### Crystals that contain tantalum: mean nearest-neighbour distance and formation energy

With VASP 6.6.1, the mean nearest-neighbour distance and formation energy were computed at the PBE level for 11 crystals that contain tantalum, which are collected in the following table.

```
crystal              mean nearest-neighbour distance (Å)  formation energy (eV/atom)
TaNbAu2S6 (Pmc2_1)                                2.3881                       -0.57
Ta2V2C3N (Fmm2)                                   2.1610                       -0.37
TiTaSi2 (P-6m2)                                   2.6684                       -0.38
TaNbN2 (Ama2)                                     2.2294                       -1.17
Sc2TaNbN4 (P3m1)                                  2.2063                       -1.57
Ta2WCN2 (P3m1)                                    2.2102                       -0.77
Ta3NbO10 (Pmm2)                                   1.9397                       -2.77
Ti2TaRu4Mo (P4/mmm)                               2.6863                       -0.35
NaTa2Ag3Sb2O12 (R3)                               2.0839                       -1.62
TiTaAl6 (P4/mmm)                                  2.7208                       -0.36
Ba2TaSnO6 (P4/mmm)                                2.2332                       -2.54
```

The largest mean nearest-neighbour distance in the table is found for TiTaAl6 (2.7208 Å), the smallest for Ta3NbO10 (1.9397 Å). The formation energy and the mean nearest-neighbour distance largely increase together: the larger the mean nearest-neighbour distance, the higher the formation energy in most cases. Against this tendency, the formation energy of Ba2TaSnO6 (-2.54 eV/atom) is lower than that of Ta2V2C3N (-0.37 eV/atom), even though the mean nearest-neighbour distance of Ba2TaSnO6 (2.2332 Å) is larger than that of Ta2V2C3N (2.1610 Å). TaNbN2 and Ba2TaSnO6 have nearly the same mean nearest-neighbour distance (2.2294 Å and 2.2332 Å), but clearly different values of the formation energy (-1.17 eV/atom and -2.54 eV/atom).